Below are minimum optical phonon frequency and shear modulus of 12 crystals of space group R3 that contain nitrogen. All values were calculated in UPET with PET-MAD-S 1.6.

```
crystal     min. optical phonon at Γ (cm⁻¹)  shear modulus (GPa)
TaWMoN3                              156.20                142.3
Ga2BN3                               162.02                138.2
Si3Ge3N8                             177.22                133.4
Zr6CN3                               159.46                115.4
Zr3Si3N8                             110.45                 85.5
Hf3Si3N8                              75.72                 80.8
Zr3Ge3N8                              90.66                 71.4
W2MoN3                                80.21                 68.4
Ge3Sn3N8                              98.76                 67.3
Ga2In2N3F3                            65.87                 46.5
Si3Pb3N8                              64.14                 46.3
Hf3Ge3N8                              65.09                 23.7
```

In most cases a crystal with a higher minimum optical phonon frequency also has a higher shear modulus. Ge3Sn3N8 is an exception: its minimum optical phonon frequency is higher than that of Hf3Si3N8 (98.76 cm⁻¹ against 75.72 cm⁻¹), yet its shear modulus is lower (67.3 GPa against 80.8 GPa). At 142.3 GPa, the shear modulus of TaWMoN3 is the highest shear modulus in the table. At 23.7 GPa, that of Hf3Ge3N8 is the lowest shear modulus.